**Computed band gap, volume per atom and Young's modulus for crystals that contain oxygen**

This table lists the band gap, volume per atom and Young's modulus of 14 crystals that contain oxygen, calculated with HSE06 in the unnamed code.

```
crystal,structure,band gap (eV),volume per atom (Å³),Young's modulus (GPa)
Ca2SiGeO6,Fm-3m,4.10,9.71,367.66
GaMoO4,Cmmm,0.00,10.33,321.57
TeSeO6,R-3,2.73,10.34,316.46
NbO2,I4_1/amd,0.00,11.64,276.68
NbO2,I4_1/a,1.47,11.62,263.18
SrYFe2O5,P4/mmm,0.00,12.39,188.30
Ti2N2O,I4/mmm,1.74,13.92,144.87
PNO,I2_12_12_1,6.81,12.66,130.27
ScIn2Cu3O6,C2/m,2.43,13.44,114.93
Mg2Sc6O,Fm-3m,0.00,20.96,111.74
YCuO2,R-3m,3.93,15.33,106.10
La3YO,Pm-3m,0.00,28.06,70.86
Ba6SiGeO2,P4/mmm,0.00,30.87,69.70
BaCa3Sb2O,I4mm,1.39,28.54,63.71
```

- In most cases, the crystals with a larger volume per atom show a lower Young's modulus.
- NbO2 (I4_1/amd) and NbO2 (I4_1/a) go against the trend. With 11.64 Å³ against 11.62 Å³, NbO2 (I4_1/amd) has the larger volume per atom, yet its Young's modulus of 276.68 GPa is higher than the 263.18 GPa of NbO2 (I4_1/a).
- Among these, Ca2SiGeO6 has the highest Young's modulus (367.66 GPa) and BaCa3Sb2O has the lowest Young's modulus (63.71 GPa).

These calculations don't settle whether all of the crystals can be made, and some have so far appeared only on paper.